**Computed mean nearest-neighbour distance, net spin moment per atom and density of selected crystals of space group P4/nmm**

The calculations used PBE as implemented in VASP 6.6.1. They were carried out for 20 crystals of space group P4/nmm. The table gives the resulting mean nearest-neighbour distance, net spin moment per atom and density.

| crystal | mean nearest-neighbour distance (Å) | net moment per atom (μB) | density (g/cm³) |
|---|---|---|---|
| LiGdSO | 2.3486 | 1.750 | 5.432 |
| GdCuAs2 | 2.6972 | 1.732 | 7.978 |
| FeNi | 2.4866 | 1.544 | 8.429 |
| EuPd2Ge2 | 2.6826 | 1.378 | 8.650 |
| EuAgPdAs2 | 2.7109 | 1.365 | 8.193 |
| EuPdRuAs2 | 2.6575 | 1.357 | 8.874 |
| FeBrCl | 2.7701 | 1.333 | 4.277 |
| NdHS | 2.5474 | 1.002 | 5.928 |
| MnAlSn | 2.6560 | 0.722 | 6.299 |
| YFeBiO | 2.4838 | 0.657 | 7.832 |
| PrSbTe | 3.1708 | 0.652 | 7.183 |
| TaMnP | 2.4242 | 0.523 | 11.089 |
| CrSbPO | 2.3048 | 0.515 | 5.662 |
| FeBiAsS | 2.5928 | 0.487 | 7.201 |
| NiRh | 2.5384 | 0.296 | 10.674 |
| CeRuPO | 2.3362 | 0.159 | 7.396 |
| CeFeSi | 2.5272 | 0.109 | 6.815 |
| CeRh2As2 | 2.6131 | 0.060 | 8.993 |
| YTiSi | 2.7905 | 0.043 | 4.431 |
| MnCuP | 2.3098 | 0.000 | 6.614 |

A crystal's density gives no clear hint of its net spin moment per atom in this set. A similar density does not imply a similar net spin moment per atom. EuPdRuAs2 has 8.874 g/cm³ and CeRh2As2 has 8.993 g/cm³. The net spin moments per atom are 1.357 μB and 0.060 μB. The density ranges from 4.277 g/cm³ for FeBrCl to 11.089 g/cm³ for TaMnP.